Numerical results for crystals that contain zirconium: band gaps

Calculations with SCAN in VASP 6.6.1 gave the band gaps of 15 crystals that contain zirconium, which the table reports. Before these calculations, all structures had been relaxed with r2SCAN. Unlike the other columns, the mean atomic mass comes directly from the formula.

```
crystal       structure  band gap (eV)  mean atomic mass (u)
ZrSiO4         I4_1/amd            5.2                 30.55
ZrSi3Ge2N8           Pm            2.8                 30.91
ZrTiO4             P2_1            3.0                 33.85
ZrHfTi2O8          Imm2            2.7                 41.12
ZrHfTi2O8            Pm            3.3                 41.12
ZrHfGe2O8            Pm            4.4                 45.25
Zr3CN2             Immm            0.0                 52.28
ZrHfO4           I4_1/a            4.8                 55.62
BaSrZrPbO6        F-43m            2.9                 61.94
ZrSiSe           P4/nmm            0.0                 66.09
ZrFe6Ge6         P6/mmm            0.0                 66.31
Zr4Hf2CN5          C2/m            0.0                 66.99
Zr2Hf3Ti2Si5         C2            0.0                 79.51
Zr2Ge3Sn2C          R3m            0.0                 81.22
BaZrSe3        P6_3/mmc            0.0                 93.09
```

- For the 7 crystals that contain oxygen, the mean band gap is 3.8 eV. The remaining entries average 0.3 eV.
- The band gap and the mean atomic mass tend to move in opposite directions: where the band gap is larger, the mean atomic mass is mostly lower.
- The tendency does not hold for ZrHfO4 compared with ZrSi3Ge2N8. Although the band gap of ZrHfO4 is larger, at 4.8 eV against 2.8 eV, its mean atomic mass of 55.62 u is higher than the 30.91 u of ZrSi3Ge2N8.